Table of distance to the site's neighbours and change in volume per atom for a set of point defects in crystals that contain molybdenum

For 7 point defects in crystals that contain molybdenum, the distance to the site's neighbours and change in volume per atom have been calculated with r2SCAN+D3(BJ), using the unnamed code. The results are collected in the table below.

| crystal | crystal structure | defect | mean distance to neighbours (Å) | change in volume (%) |
|---|---|---|---|---|
| MoSe2 | P6_3/mmc | 5.56% Ca | 2.732 | 1.8 |
| TaW2MoS8 | Pmm2 | 25% Nb | 2.446 | 1.0 |
| SrMoO4 | I4_1/a | K-doped, cell of 48 atoms | 2.682 | 0.9 |
| MoN | WC type | B-doped, cell of 36 atoms | 2.191 | 0.4 |
| W2Mo3Se7S3 | Cm | Cl-doped, cell of 30 atoms | 2.529 | 0.4 |
| ZrMoN2 | P-6m2 | O-doped, cell of 36 atoms | 2.326 | 0.3 |
| W2MoN3 | Cm | V-doped, cell of 36 atoms | 2.148 | −0.8 |

A larger change in volume per atom is, for the most part, accompanied by a larger distance to the site's neighbours. One departure from the trend concerns TaW2MoS8 with 25% Nb and K-doped SrMoO4. With a change in volume per atom of 1.0 %, TaW2MoS8 with 25% Nb lies above K-doped SrMoO4 at 0.9 %, but its distance to the site's neighbours, 2.446 Å, is smaller than that of K-doped SrMoO4, 2.682 Å. The values of change in volume per atom are bounded by those of MoSe2 with 5.56% Ca and V-doped W2MoN3, at 1.8 % and −0.8 % respectively. The 3 crystals that contain nitrogen have a mean change in volume per atom of 0.0 %, compared with 1.0 % for the others.